Calculated net spin moment per atom and band gap of crystals that contain fluorine

For 15 crystals that contain fluorine, I calculated the net spin moment per atom and band gap with HSE06 in VASP. The results are in the table below. Before these calculations, the structures were relaxed with PBEsol.

\begin{tabular}{lrr}
\hline
crystal & net moment per atom (μB) & band gap (eV) \\
\hline
BaMnAsF (P4/nmm) & 0.0 & 1.77 \\
K2MnF4 (I4/mmm) & 0.0 & 4.83 \\
Na2MnF4 (I4/mmm) & 0.0 & 3.81 \\
MnTl4SnF12 (R-3m) & 0.2 & 3.47 \\
NiF3 (R-3) & 0.2 & 0.85 \\
CaLiCrF6 (P-31c) & 0.3 & 6.03 \\
Cs2MnH5F (I4mm) & 0.3 & 4.00 \\
Cs2MnHF5 (I4mm) & 0.3 & 4.83 \\
MnNiF4 (Cmmm) & 0.5 & 4.06 \\
NdCN2F (Cmcm) & 0.6 & 3.36 \\
KNaMnF4 (I4mm) & 0.7 & 3.50 \\
KCrF3 (I4/mcm) & 0.8 & 1.05 \\
CrF2 (P2\_1/c) & 1.3 & 3.72 \\
GdCN2F (Cmcm) & 1.4 & 3.86 \\
Gd2CF2 (P-3m1) & 2.8 & 1.41 \\
\hline
\end{tabular}

Na2MnF4 and GdCN2F have nearly the same band gap (3.81 eV and 3.86 eV) but clearly different values of net spin moment per atom (0.0 μB and 1.4 μB). There is no evident connection between the band gap and the net spin moment per atom among these crystals.